**Density of states near the Fermi level and work function of films that contain palladium**

This table covers 8 films that contain palladium. It shows the density of states near the Fermi level and work function of each. The values were computed with PBEsol, using VASP. The crystal structures were relaxed beforehand with PBE.

```
crystal          crystal structure    film  DOS within 0.2 eV of the Fermi level (states/eV per atom)  work function (eV)
NiPdSi2(010)                Pmc2_1  17.8 Å                                                       0.42                4.38
PdSe2(010)                    Pa-3  12.5 Å                                                       0.46                5.01
CoPdAs(100)                   Pnma  13.0 Å                                                       0.65                4.92
TiPdSi2(010)                P2_1/m   7.1 Å                                                       0.65                4.58
NiPd2RuGe2(001)              P-4m2  13.0 Å                                                       0.97                4.76
NiPd(11-20)                   R-3m   8.1 Å                                                       1.77                4.76
PdIr2(100)                  I4/mmm   5.5 Å                                                       1.90                5.03
Pd2Pt(001)                  I4/mmm   5.9 Å                                                       2.27                5.19
```

Crystals with a larger work function mostly have a higher density of states near the Fermi level as well. This is a tendency, not a strict rule. Compare PdSe2(010) with NiPd2RuGe2(001). The work function is larger for PdSe2(010), at 5.01 eV against 4.76 eV. The density of states near the Fermi level of PdSe2(010), 0.46 states/eV per atom, is nevertheless lower than that of NiPd2RuGe2(001), 0.97 states/eV per atom.

The highest density of states near the Fermi level belongs to Pd2Pt(001), with 2.27 states/eV per atom. The lowest belongs to NiPdSi2(010), with 0.42 states/eV per atom. PdSe2(010) has a work function of 5.01 eV, and PdIr2(100) one of 5.03 eV. These are nearly equal. The density of states near the Fermi level is 0.46 states/eV per atom for PdSe2(010) but 1.90 states/eV per atom for PdIr2(100).